The table lists the volume per atom and density of 12 crystals of space group P-1, calculated with PBE in VASP. Only the formula is needed for the mean atomic mass, so it does not depend on the calculations.

| crystal | volume per atom (Å³) | mean atomic mass (u) | density (g/cm³) |
|---|---|---|---|
| Al2Cu | 14.8 | 39 | 4.41 |
| MgZr2N | 18.0 | 55 | 5.09 |
| Na4AlO | 23.2 | 22 | 1.61 |
| HoAuF4 | 18.8 | 73 | 6.45 |
| AgPtC2N2 | 14.5 | 59 | 6.79 |
| Mg | 23.0 | 24 | 1.76 |
| Al | 16.5 | 27 | 2.72 |
| GeSnTe3 | 33.2 | 115 | 5.75 |
| Na | 36.9 | 23 | 1.03 |
| Tl | 32.6 | 204 | 10.40 |
| Pd2TeSe5 | 26.7 | 92 | 5.71 |
| Ti3Si8 | 15.1 | 33 | 3.69 |

For the volume per atom, the extremes are Na at 36.9 Å³ and AgPtC2N2 at 14.5 Å³. For these crystals, the density does not follow the volume per atom in any clear way. To get the density in g/cm³, divide the mean atomic mass in u by the volume per atom in Å³ and multiply by 1.6605. Take GeSnTe3 (volume per atom 33.2 Å³, density 5.75 g/cm³) and Tl (volume per atom 32.6 Å³, density 10.40 g/cm³): nearly the same volume per atom, but clearly different density.